## Crystals of space group P4/nmm: volumes per atom

PBE+U calculations in VASP gave the volumes per atom listed here for 14 crystals of space group P4/nmm. The mean atomic mass is not a calculated result but follows from the formula.

```
crystal    volume per atom (Å³)  mean atomic mass (u)
Eu2MnZn4                   21.9                 88.63
EuPt3As                    19.6                162.42
Ba2MnO3F                   16.2                 56.66
CsKCr2F8                   16.1                 35.67
NaNi2BiO4                  15.0                 51.67
Sr2MnO3F                   14.4                 42.45
NaLaCrO4                   13.1                 39.70
Ca2MnO3F                   13.0                 28.87
CrAg2SiO5                  12.7                 41.76
Ca2NiO3F                   12.4                 29.41
LiScMn2O4                  12.2                 28.22
Mg3CrO5                    11.5                 22.77
LiLuCrO4                   11.3                 42.56
Ni3SiO5                    10.5                 31.57
```

The mean atomic mass mostly rises with the volume per atom: a larger volume per atom tends to come with a higher mean atomic mass. Ca2MnO3F goes against this: its volume per atom is larger than that of LiLuCrO4 (13.0 Å³ against 11.3 Å³), yet its mean atomic mass is lower (28.87 u against 42.56 u).

LiScMn2O4 and Ni3SiO5 likewise run against the trend, since the volume per atom of LiScMn2O4 is larger, 12.2 Å³ compared with 10.5 Å³, while its mean atomic mass is lower, 28.22 u compared with 31.57 u. Averaged over the 11 crystals that contain oxygen, the volume per atom is 12.9 Å³, against 19.2 Å³ for the remainder. Replacing one element by the next in its group raises the volume per atom each time: Ca2MnO3F 13.0 Å³, Sr2MnO3F 14.4 Å³, Ba2MnO3F 16.2 Å³. At the extremes of volume per atom stand Eu2MnZn4 with 21.9 Å³ and Ni3SiO5 with 10.5 Å³.